**Calculated density of states near the Fermi level and volume per atom of crystals that contain nitrogen**

Calculations with PBE in VASP were carried out for 11 crystals that contain nitrogen. The resulting density of states near the Fermi level and volume per atom are summarized in the table.

| crystal | structure | DOS within 0.2 eV of the Fermi level (states/eV per atom) | volume per atom (Å³) |
|---|---|---|---|
| WMoN2 | Imm2 | 0.5 | 10.29 |
| TaW4CN4 | P-6m2 | 0.4 | 10.51 |
| ZrTi2NbN4 | P4mm | 0.4 | 10.61 |
| HfWN2 | P4/mmm | 0.5 | 10.95 |
| TaNb2CN2 | Cm | 0.5 | 11.12 |
| Hf3TiN4 | Cmmm | 0.4 | 11.22 |
| Zr2Mn3Fe3N2 | P-4m2 | 0.6 | 11.38 |
| Ga2PN | P3m1 | 0.1 | 16.14 |
| Ba3Hf3Al2N2 | P-4m2 | 0.7 | 23.79 |
| Sm3InN | Pm-3m | 4.0 | 25.12 |
| In4As3N | R3m | 0.1 | 26.04 |

The volume per atom is largest for In4As3N (26.04 Å³) and smallest for WMoN2 (10.29 Å³). No clear relation between volume per atom and density of states near the Fermi level is apparent in this table. Averaged over the 3 crystals that contain tungsten, the volume per atom is 10.58 Å³. For the other crystals, the average is 16.93 Å³.